Listed here are 7 crystals that contain niobium with their minimum optical phonon frequency and elastic constant C13. These are calculated values, obtained with LDA in the unnamed plane-wave code, not measurements.

```
crystal,min. optical phonon at Γ (cm⁻¹),C13 (GPa)
TiTaNbC3 (P3m1),120.98,194.5
KNaTaNbO6 (R3),52.07,85.5
SrNbSbS6 (P312),-64.93,33.7
YNbSiGeO8 (I-4m2),87.43,145.1
YNbSiGeS8 (I-4m2),-75.36,59.6
Sr2TiNbO6 (P4/mmm),-93.50,103.4
ScNbSiGeO8 (I-4m2),104.16,157.2
```

Among these crystals the elastic constant C13 is highest for TiTaNbC3 and lowest for SrNbSbS6, with values of 194.5 GPa and 33.7 GPa. Broadly, the minimum optical phonon frequency follows the elastic constant C13: a higher elastic constant C13 mostly goes with a higher minimum optical phonon frequency. One exception is Sr2TiNbO6. Its elastic constant C13 is higher than that of SrNbSbS6 (103.4 GPa against 33.7 GPa), yet its minimum optical phonon frequency is lower (−93.50 cm⁻¹ against −64.93 cm⁻¹). Where the table below lists a negative phonon frequency, read it as an imaginary frequency. The structure in that row is therefore not stable in this form. Calculations of this kind do not show whether all of these crystals can be made. Some of them exist only on paper.